Net spin moments per atom of crystals of space group I4mm that contain oxygen

The table below lists the net spin moments per atom of 10 crystals of space group I4mm that contain oxygen, calculated with r2SCAN in VASP. All structures were relaxed with PBE before these calculations were carried out. Unlike the other columns, the mean atomic mass is taken from the formula rather than from the calculations. Not all of these crystals are necessarily accessible in practice. Such calculations cannot show this, and some of the structures are hypothetical.

| crystal | mean atomic mass (u) | net moment per atom (μB) |
|---|---|---|
| NaLaVO4 | 40 | 0.14 |
| NaLuVO4 | 45 | 0.14 |
| Sr3ZrMoO7 | 47 | 0.14 |
| Sr3ZrRuO7 | 47 | 0.18 |
| Sr3HfMoO7 | 54 | 0.14 |
| Sr3HfRuO7 | 55 | 0.18 |
| LaNdCuO4 | 59 | 0.40 |
| PrInPdO4 | 61 | 0.25 |
| SmCuBiO4 | 70 | 0.69 |
| HfMoPb3O7 | 84 | 0.16 |

On the whole, net spin moment per atom increases along with mean atomic mass: where the mean atomic mass is higher, the net spin moment per atom is usually larger too. A counterexample is given by HfMoPb3O7 and LaNdCuO4. Although HfMoPb3O7 has the higher mean atomic mass (84 u against 59 u), a smaller net spin moment per atom is obtained for it (0.16 μB against 0.40 μB).